For 10 crystals that contain iron, the table lists volume per atom, formation energy, density and net spin moment per atom. These are calculated values, obtained with PBE in VASP 6.6.1.

```
crystal	volume per atom (Å³)	formation energy (eV/atom)	density (g/cm³)	net moment per atom (μB)
Fe2Ni (I4/mmm)	11.435	-0.014	8.247	1.88
Mn2FeTe3 (R32)	21.075	-0.012	7.203	1.60
BiFeO3 (P4mm)	13.993	-1.185	7.425	1.00
FeNi2Pt3 (Pmmm)	13.608	-0.153	15.426	0.91
FeSb (NiAs type)	17.499	0.018	8.427	0.63
FeSb2O4 (P4_2/mbc)	16.030	-1.209	5.377	0.57
Cs3FeF6 (Fm-3m)	22.265	-2.584	4.240	0.50
FeCo2WP2 (Pmc2_1)	11.646	-0.481	9.969	0.45
FeCoF4 (Cmmm)	12.203	-1.841	4.327	0.22
LaFeS3 (R3m)	20.188	-1.054	4.786	0.00
```

In most cases a higher density goes with a higher formation energy, although there are exceptions. FeCo2WP2 goes against this: its density is higher than that of Mn2FeTe3 (9.969 g/cm³ against 7.203 g/cm³), yet its formation energy is lower (−0.481 eV/atom against −0.012 eV/atom).

Comparing FeNi2Pt3 with FeSb turns up another exception. The density of FeNi2Pt3 is higher at 15.426 g/cm³, against 8.427 g/cm³ for FeSb, whereas its formation energy is lower, at −0.153 eV/atom against 0.018 eV/atom. Of all the crystals here, FeSb has the highest formation energy (0.018 eV/atom) and Cs3FeF6 the lowest (−2.584 eV/atom).